Minimum direct gap and density: results for crystals of space group P4mm

Here are the calculated minimum direct gap and density of 7 crystals of space group P4mm. Method: LDA, run in SIESTA 5.4.2.

| crystal | minimum direct gap (eV) | density (g/cm³) |
|---|---|---|
| BaTaNO2 | 0.62 | 8.9 |
| SrTaNO2 | 0.64 | 8.1 |
| CaTaNO2 | 1.20 | 7.0 |
| AgNbO3 | 1.53 | 6.8 |
| CaSnO2 | 1.70 | 4.8 |
| NaNbO3 | 2.51 | 4.5 |
| Sr2H2BrCl | 3.68 | 4.2 |

Ranking the crystals by density gives the list by minimum direct gap turned upside down. Some of these crystals exist only on paper. The calculations do not show whether they can all be made.